The table lists the densities of 10 crystals that contain nitrogen, calculated with PET-OMAD-S in UPET 0.3.1. Values of the mean atomic mass follow from the composition and were not obtained from the calculations.

```
crystal            density (g/cm³)  mean atomic mass (u)
Ta2N (I4_1/amd)               15.9                   125
WMo5N6 (P-3m1)                10.5                    62
Ti4NbN5 (Immm)                 6.2                    35
La4H3N3 (P2/m)                 6.1                    60
AlGa3In2N6 (P3m1)              6.1                    46
TiVCN (R3m)                    5.7                    31
Sc2Al2InN5 (C2/m)              5.3                    33
ZrSi2N4 (R3m)                  4.7                    29
TiAl3N4 (Pm-3m)                4.5                    23
Al2PN (Pmn2_1)                 2.8                    25
```

With 15.9 g/cm³, Ta2N has the highest density in the table, while Al2PN has the lowest, 2.8 g/cm³. Crystals with a higher density mostly also have a higher mean atomic mass. The trend is broken by Ti4NbN5 and La4H3N3. With 6.2 g/cm³, Ti4NbN5 has a higher density than La4H3N3 with 6.1 g/cm³, but the mean atomic mass of Ti4NbN5 (35 u) is lower than that of La4H3N3 (60 u).